Films with (100) faces: computed surface energy and mean nearest-neighbour distance

The table lists 10 films with (100) faces. For each, the surface energy and mean nearest-neighbour distance come from PET-OMat-S calculations run in UPET 0.3.1.

| crystal | crystal structure | film | surface energy (J/m²) | mean nearest-neighbour distance (Å) |
|---|---|---|---|---|
| Zn5TeSeS3(100) | Imm2 | 7.9 Å | 0.297 | 2.37 |
| PtSi(100) | Pnma | 11.2 Å | 1.314 | 2.41 |
| Mn2PtRuP2(100) | Pmn2_1 | 3.6 Å | 1.514 | 2.43 |
| LaMnRuSi2(100) | I-4m2 | 8.1 Å | 1.702 | 2.53 |
| ZrCuSiP(100) | P4/nmm | 5.3 Å | 1.773 | 2.45 |
| FeCoNi(100) | C2/m | 6.0 Å | 2.001 | 2.47 |
| MnP(100) | Pnma | 5.2 Å | 2.278 | 2.29 |
| Ta2AsP(100) | Imm2 | 6.7 Å | 2.291 | 2.49 |
| FeNi2(100) | I4/mmm | 5.0 Å | 2.462 | 2.41 |
| FeCo(100) | Cmmm | 5.6 Å | 2.647 | 2.36 |

The surface energy is highest for FeCo(100) (2.647 J/m²) and lowest for Zn5TeSeS3(100) (0.297 J/m²). In this table the mean nearest-neighbour distance and the surface energy show no clear relation. For the 3 crystals that contain iron, the surface energy averages 2.370 J/m². The remaining crystals average 1.596 J/m².